The following values are calculated, not measured: density, effective hole mass and volume per atom for 8 crystals of space group P3 that contain oxygen, obtained with PBE in VASP.

```
crystal,density (g/cm³),hole mass (mₑ),volume per atom (Å³)
SiGe2PbO8,3.6,3.32,19.4
K3SO2,2.2,3.05,23.2
AlInI6O18,4.7,2.92,16.1
Si2GeSnO8,2.8,2.61,18.7
Si2SnCO8,2.8,2.44,15.3
SiGe3O8,2.9,2.35,17.6
Si3GeO8,2.4,1.92,16.7
HfSi2SnO8,3.3,1.59,20.3
```

Of the crystals listed, K3SO2 has the largest volume per atom, at 23.2 Å³, while Si2SnCO8 has the smallest, at 15.3 Å³. The volume per atom and the effective hole mass vary largely independently of each other in these data.